Notes on crystals that contain carbon: densities

We look at 15 crystals that contain carbon in this table. The densities were calculated with r2SCAN, using VASP. Mean atomic mass comes straight from the chemical formula, not from the calculations. A calculated crystal is not always a real one. Calculations of this kind do not show whether all of these can be made, and some exist only on paper.

| crystal | density (g/cm³) | mean atomic mass (u) |
|---|---|---|
| Hf3SnC2 (P-3m1) | 10.274 | 113.03 |
| Ta2NbW3C6 (Cm) | 13.588 | 89.87 |
| Cd2C (antifluorite) | 7.877 | 78.94 |
| NbWCN (P3m1) | 11.665 | 75.69 |
| YCd2PC (P4mm) | 5.854 | 71.34 |
| Ta2Nb3C2N3 (Amm2) | 10.572 | 70.67 |
| Y3AlC (Pm-3m) | 4.348 | 61.14 |
| TaNb7C4N4 (C2) | 8.687 | 58.46 |
| Zr2NbCN2 (I4mm) | 7.322 | 52.56 |
| Ge2C (P3m1) | 5.747 | 52.42 |
| Ti3GeSnC3 (P4/mmm) | 6.017 | 46.37 |
| SiGe5C4 (Cm) | 5.504 | 43.93 |
| ZrAl4C4 (P-3m1) | 3.870 | 27.47 |
| GeC3 (P-4m2) | 5.239 | 27.17 |
| Si11C (Pm) | 2.430 | 26.75 |

The highest density belongs to Ta2NbW3C6 (13.588 g/cm³). The lowest density belongs to Si11C (2.430 g/cm³). Compare the mean atomic mass with the density. On the whole, a higher mean atomic mass comes with a higher density. Y3AlC and Ti3GeSnC3 break the pattern. Y3AlC has the higher mean atomic mass, at 61.14 u against 46.37 u. Its density, 4.348 g/cm³, is lower than the 6.017 g/cm³ of Ti3GeSnC3. Heavier atoms do not always mean a denser crystal. In Y3AlC, the volume per atom is 23.35 Å³, compared with 12.80 Å³ in Ti3GeSnC3. That larger volume is why Y3AlC ends up less dense than Ti3GeSnC3, despite its heavier atoms.